### Calculated formation energy and minimum optical phonon frequency of crystals that contain lead

For 10 crystals that contain lead, the formation energy and minimum optical phonon frequency were computed with LDA, using the unnamed plane-wave code. The results are given in the table.

| crystal | formation energy (eV/atom) | min. optical phonon at Γ (cm⁻¹) |
|---|---|---|
| CaHf2PbO6 (P4/mmm) | −3.1475 | −162 |
| Sr2HfPbO6 (I4/m) | −2.8568 | −108 |
| YNbPb2O6 (Fm-3m) | −2.5195 | −205 |
| SrSn2PbO6 (P4/mmm) | −2.0901 | −94 |
| CaSn2PbO6 (P4/mmm) | −2.0270 | −142 |
| SrCaPb2O6 (I-42m) | −1.9761 | −181 |
| TaPb2BiO6 (I4/m) | −1.9600 | −132 |
| Cs2MgPbBr6 (Pmm2) | −1.6990 | −47 |
| Pb4ICl7 (Pm) | −1.2844 | 24 |
| GePb3 (P2/m) | 0.1147 | 22 |

- Crystals with a higher minimum optical phonon frequency mostly have a higher formation energy as well, though this is a tendency and not a strict rule.
- The trend does not hold for Sr2HfPbO6 and SrCaPb2O6. The minimum optical phonon frequency is −108 cm⁻¹ for Sr2HfPbO6 and −181 cm⁻¹ for SrCaPb2O6, while the formation energy is −2.8568 eV/atom and −1.9761 eV/atom respectively, so the formation energy of Sr2HfPbO6 is lower.
- CaHf2PbO6 and YNbPb2O6 do not follow the tendency either. Although the minimum optical phonon frequency of CaHf2PbO6 is higher (−162 cm⁻¹ versus −205 cm⁻¹), CaHf2PbO6 has a formation energy that is lower than that of YNbPb2O6, −3.1475 eV/atom versus −2.5195 eV/atom.

When a negative frequency appears in the phonon table, it should not be taken literally. It marks an imaginary frequency, and that in turn means the structure is not stable as it stands.